The table below lists the density of states near the Fermi level, density, Young's modulus and Debye temperature of 8 crystals of space group R-3m that contain tungsten. All values were calculated with PBEsol in the unnamed code.

| crystal | DOS within 0.2 eV of the Fermi level (states/eV per atom) | density (g/cm³) | Young's modulus (GPa) | elastic Debye temperature (K) |
|---|---|---|---|---|
| WB3 | 0.10 | 9.90 | 582.00 | 785.7 |
| ZrW3C4 | 0.41 | 13.34 | 477.54 | 563.4 |
| TiW2B6 | 0.40 | 10.35 | 462.04 | 683.5 |
| Re2W3 | 0.70 | 20.09 | 411.99 | 376.3 |
| NbW4 | 0.39 | 17.21 | 353.17 | 370.9 |
| TiW4 | 0.44 | 16.72 | 310.30 | 354.7 |
| Nb2W3 | 0.47 | 15.00 | 274.90 | 345.9 |
| CoW | 1.08 | 15.34 | 188.00 | 299.7 |

The Young's modulus ranges from 188.00 GPa for CoW to 582.00 GPa for WB3. The Young's modulus and the Debye temperature tend to go together in this table: a higher Young's modulus usually comes with a higher Debye temperature. ZrW3C4 and TiW2B6 go against this trend. ZrW3C4 has the higher Young's modulus of the two (477.54 GPa against 462.04 GPa), yet its Debye temperature (563.4 K) is lower than that of TiW2B6 (683.5 K).